The densities of states near the Fermi level shown here for 15 crystals that contain tin were not measured but calculated, with r2SCAN as implemented in GPAW. The mean atomic mass given in the table was not a result of the calculations but followed directly from the chemical formula.

| crystal | DOS within 0.2 eV of the Fermi level (states/eV per atom) | mean atomic mass (u) |
|---|---|---|
| SiSn (CsCl type) | 0.52 | 73.40 |
| MgCdSn2S4 (Cmmm) | 0.12 | 62.80 |
| SnPb (P-6m2) | 0.14 | 162.95 |
| AuSn (NiAs type) | 0.31 | 157.84 |
| InSn3 (I-42d) | 0.40 | 117.74 |
| ScSn3 (P6_3/mmc) | 0.59 | 100.27 |
| InAuSn3 (Cc) | 0.35 | 133.58 |
| CdHg2SnS4 (Pmmm) | 0.17 | 95.07 |
| MoSnTe4 (P2/m) | 0.62 | 120.84 |
| Si4SnC (P3m1) | 0.16 | 40.51 |
| Nb3Sn (Cu3Au type) | 0.95 | 99.36 |
| GeSn3Pb4 (Cm) | 0.16 | 157.19 |
| TaSnPb2O6 (P4/mmm) | 0.36 | 81.01 |
| IrSn4 (Ccce) | 0.37 | 133.41 |
| Ge2SnPb (Pmn2_1) | 0.07 | 117.79 |

The mean atomic mass did not follow the density of states near the Fermi level in any recognizable way among these crystals. The density of states near the Fermi level was highest for Nb3Sn, at 0.95 states/eV per atom, and lowest for Ge2SnPb, at 0.07 states/eV per atom. Averaged over the 4 crystals that contain lead, the density of states near the Fermi level was 0.18 states/eV per atom, compared with 0.41 states/eV per atom for the remaining crystals.